Calculated values of ionisation energy and band gap are given below for 14 films that contain rubidium. All were obtained with HSE06@PBE in GPAW 26.7.0. Prior to these calculations, the structures had been relaxed with PBEsol.

| crystal | crystal structure | film | ionisation energy (eV) | band gap (eV) |
|---|---|---|---|---|
| RbHgSe(001) | – | 7 Å, Rb at the surface | 3.18 | 1.5 |
| RbTlO(100) | P4/nmm | 10.2 Å | 3.89 | 1.0 |
| RbNaLi2O2(100) | Pmn2_1 | 5.2 Å | 3.94 | 2.7 |
| RbAuTe(001) | Pmma | 7.2 Å | 4.06 | 1.8 |
| RbTlTe(010) | Pnma | 7.7 Å | 4.18 | 1.6 |
| RbLiS(100) | P4/nmm | 13.1 Å | 4.54 | 3.2 |
| Rb2CaH4(001) | I4/mmm | 7.3 Å | 4.71 | 4.0 |
| Rb3Sr3C3S2O7F3(11-20) | – | 8 Å, S at the surface | 6.12 | 4.2 |
| Cs2RbI3(110) | I4/mmm | 11.3 Å | 6.14 | 4.8 |
| RbGeCl3(100) | P2_1/m | 21.9 Å | 6.43 | 4.6 |
| Rb2IBr(110) | P4/mmm | 14.2 Å | 6.45 | 5.0 |
| RbSrCO3F(11-20) | – | 8 Å, O at the surface | 6.70 | 5.2 |
| RbCl(001) | rock salt | 16.3 Å | 7.06 | 6.1 |
| RbInBr4(010) | P2_1/c | 3.6 Å | 7.18 | 3.6 |

A higher ionisation energy mostly goes with a larger band gap. An exception is seen for RbInBr4(010) and Cs2RbI3(110): RbInBr4(010) has the higher ionisation energy of the two (7.18 eV against 6.14 eV), yet its band gap is smaller (3.6 eV against 4.8 eV). Values of the band gap range from 1.0 eV for RbTlO(100) to 6.1 eV for RbCl(001).